Table of transverse speed of sound, Young's modulus, formation energy and maximum zone-centre phonon frequency without LO shift for crystals that contain zirconium

Here we give the transverse speed of sound, Young's modulus, formation energy and maximum zone-centre phonon frequency without LO shift of 7 crystals that contain zirconium. The values come from PET-MAD-S 1.6 calculations in UPET.

<table>
<tr><th>crystal</th><th>structure</th><th>transverse speed of sound (km/s)</th><th>Young's modulus (GPa)</th><th>formation energy (eV/atom)</th><th>max. phonon at Γ, no LO shift (cm⁻¹)</th></tr>
<tr><td>ZrSnSe2S2</td><td>Cm</td><td>2.22</td><td>58</td><td>−1.05</td><td>320.7</td></tr>
<tr><td>ZrTiSi2</td><td>Cmmm</td><td>2.86</td><td>109</td><td>−0.51</td><td>340.6</td></tr>
<tr><td>ZrHfTa2Si2</td><td>Fmm2</td><td>2.89</td><td>229</td><td>−0.71</td><td>375.3</td></tr>
<tr><td>Ba2Zr2N3F3</td><td>P4mm</td><td>2.95</td><td>122</td><td>−2.48</td><td>852.6</td></tr>
<tr><td>ZrHf3N4</td><td>Cmmm</td><td>3.29</td><td>327</td><td>−1.93</td><td>526.5</td></tr>
<tr><td>Zr2Hf3N5</td><td>R-3m</td><td>3.44</td><td>327</td><td>−1.94</td><td>510.9</td></tr>
<tr><td>Zr6CN3</td><td>R3</td><td>4.12</td><td>283</td><td>−1.47</td><td>565.7</td></tr>
</table>

ZrTiSi2 has the highest formation energy in the table, −0.51 eV/atom. Ba2Zr2N3F3 has the lowest, −2.48 eV/atom. Crystals with a higher maximum zone-centre phonon frequency without LO shift mostly have a lower formation energy. There are exceptions. Among the departures from this tendency is Zr6CN3. Its maximum zone-centre phonon frequency without LO shift of 565.7 cm⁻¹ exceeds the 510.9 cm⁻¹ of Zr2Hf3N5, whereas its formation energy (−1.47 eV/atom) is higher than the −1.94 eV/atom found for Zr2Hf3N5. Of the crystals here, 4 contain nitrogen. For them the mean formation energy is −1.96 eV/atom, against −0.76 eV/atom for the others.